# Crystals of space group R3 that contain oxygen: transverse speed of sound, lattice parameter a and bulk modulus

The data cover 14 crystals of space group R3 that contain oxygen. Their transverse speed of sound, lattice parameter a and bulk modulus were computed in SevenNet at the SevenNet-0+D3(BJ) level.

```
crystal     transverse speed of sound (km/s)  a (Å)  bulk modulus (GPa)
LuIn3O6                                2.691  5.565               155.5
MgHf2ZnO6                              2.763  5.322               158.2
MgCdSn2O6                              2.924  5.426               141.3
ScGa2BiO6                              2.959  5.378               143.3
MgCdGeSnO6                             3.074  5.280               153.9
NaLiTa2O6                              3.146  5.343               116.5
Sc3BiO6                                3.213  5.526               144.6
ScGa2InO6                              3.393  5.220               185.9
Mg2HfGeO6                              3.522  5.154               152.9
AlGa2InO6                              3.615  5.110               192.7
ScAlGa2O6                              4.091  5.034               202.2
MgZnSi2O6                              4.582  4.764               172.3
Sc3AlO6                                4.658  5.203               188.5
Mg2SiGeO6                              4.793  4.876               179.3
```

In most cases, the crystal with the higher transverse speed of sound has the smaller lattice parameter a. Some pairs break this pattern. Against the trend, the lattice parameter a of Sc3BiO6 is larger than that of MgHf2ZnO6, at 5.526 Å against 5.322 Å. This holds although the transverse speed of sound of Sc3BiO6 is higher, at 3.213 km/s against 2.763 km/s.